For 7 sheets that contain selenium, the table reports the mean nearest-neighbour distance and layer spacing. These are calculated values: GPAW 26.7.0 was used with PBEsol+D3 throughout.

```
crystal,form,mean nearest-neighbour distance (Å),layer spacing (Å)
SnSe2,3 layers,2.706,5.8763
Ga2TeSe,3 layers,2.490,8.0211
GaTlTeSe,3 layers,2.634,8.0906
BiSbTe2Se,"turned 180°, Te over Se",2.987,9.8874
Al2SeS,4 layers,2.375,7.9683
SnSeS,"turned 180°, Se over Se",2.621,5.7701
GaInSeS,"parallel, Se over S",2.489,8.6798
```

Knowing the mean nearest-neighbour distance of a crystal in this set does not tell you much about its layer spacing. With a mean nearest-neighbour distance of 2.634 Å for GaTlTeSe and 2.621 Å for SnSeS, the two are close in this respect. Their layer spacing, however, differs clearly, at 8.0906 Å against 5.7701 Å.